Computed volume per atom and bulk modulus for a set of crystals that contain arsenic

We compute the volume per atom and bulk modulus of 10 crystals that contain arsenic with PW91, using SIESTA 5.4.2, and collect the results in the table below. We derive the mean atomic mass from each formula, independently of the calculations.

```
crystal	structure	volume per atom (Å³)	bulk modulus (GPa)	mean atomic mass (u)
AlInSbAs	P3m1	30.16	49	85
ZrAs	rock salt	20.65	123	83
InBSbAs	P3m1	24.17	61	81
GaAs	rock salt	20.00	73	72
Ca3GeAs	Pm-3m	33.02	33	54
MgSiAs2	I-42d	24.48	59	51
KMgAs	P4/nmm	27.60	27	46
BAs	rock salt	12.65	125	43
Al3As2N	I-4m2	18.47	87	41
Li3As	Fm-3m	14.64	37	24
```

BAs has the highest bulk modulus in the table (125 GPa), and KMgAs has the lowest bulk modulus (27 GPa). The bulk modulus and the volume per atom run in opposite directions: where the bulk modulus is higher, the volume per atom is usually smaller. ZrAs and Li3As illustrate a departure: the bulk modulus is 123 GPa for ZrAs and 37 GPa for Li3As, but the volume per atom of ZrAs (20.65 Å³) is larger than that of Li3As (14.64 Å³).

As is usual for PW91, the calculated volumes are slightly too large and the densities correspondingly slightly too low.